### Minimum direct gaps of crystals that contain copper

The table holds calculated minimum direct gaps. It covers 8 crystals that contain copper. The calculations used HLE17 in VASP. The crystal structures were relaxed beforehand with a different method, r2SCAN. Unlike the other columns, the mean atomic mass follows from the formula.

\begin{tabular}{lrrr}
\hline
crystal & structure & mean atomic mass (u) & minimum direct gap (eV) \\
\hline
CuCSN & R3m & 30.4 & 3.996 \\
Al2CuAuS4 & I-4 & 55.3 & 2.271 \\
Mg2GaCuSe4 & I-42m & 62.2 & 1.819 \\
Ga2CuAuS4 & I-4 & 66.0 & 1.247 \\
GaCuSe2 & I-42d & 72.8 & 0.892 \\
LaLuCu2Te2O2 & P4mm & 91.0 & 0.809 \\
In2CuAuS4 & I-4 & 77.3 & 0.586 \\
InCuSe2 & I-42d & 84.1 & 0.462 \\
\hline
\end{tabular}

In most cases a larger minimum direct gap goes with a lower mean atomic mass. This is a tendency, not a law. Compare LaLuCu2Te2O2 and In2CuAuS4. The minimum direct gap of LaLuCu2Te2O2 is larger: 0.809 eV against 0.586 eV. But its mean atomic mass is higher: 91.0 u against 77.3 u. The minimum direct gap decreases step by step in Al2CuAuS4 2.271 eV, Ga2CuAuS4 1.247 eV, In2CuAuS4 0.586 eV. Only one element changes, down the group.